### Density of states near the Fermi level and Fermi velocity computed for crystals of space group R-3m

For 7 crystals of space group R-3m, the table reports the density of states near the Fermi level and Fermi velocity, computed at the TPSS level in VASP. Prior to these calculations, all structures had been relaxed using r2SCAN. Mean atomic masses are derived from the formulas and do not depend on the calculations.

```
crystal,mean atomic mass (u),DOS within 0.2 eV of the Fermi level (states/eV per atom),mean Fermi velocity (×10⁵ m/s)
ZrMoN2,54,0.52,4.8
PtSnO2,86,0.43,4.4
ZrVN2,43,0.51,4.2
TiVN2,32,0.55,4.7
TaNbSi2,83,0.63,4.9
TaRu,141,1.07,4.8
HfVN2,64,0.48,4.3
```

A higher Fermi velocity goes, for most of the crystals, with a higher density of states near the Fermi level. The tendency does not hold for PtSnO2 and ZrVN2. Although the Fermi velocity of PtSnO2 is higher (4.4 ×10⁵ m/s compared with 4.2 ×10⁵ m/s), its density of states near the Fermi level, 0.43 states/eV per atom, is lower than that of ZrVN2, 0.51 states/eV per atom. For the 3 crystals that contain vanadium, the Fermi velocity averages 4.4 ×10⁵ m/s. The other crystals average 4.7 ×10⁵ m/s. Along the series TiVN2 4.7 ×10⁵ m/s, ZrVN2 4.2 ×10⁵ m/s, HfVN2 4.3 ×10⁵ m/s, in which one element is replaced by the next one down its group, the Fermi velocity does not change monotonically.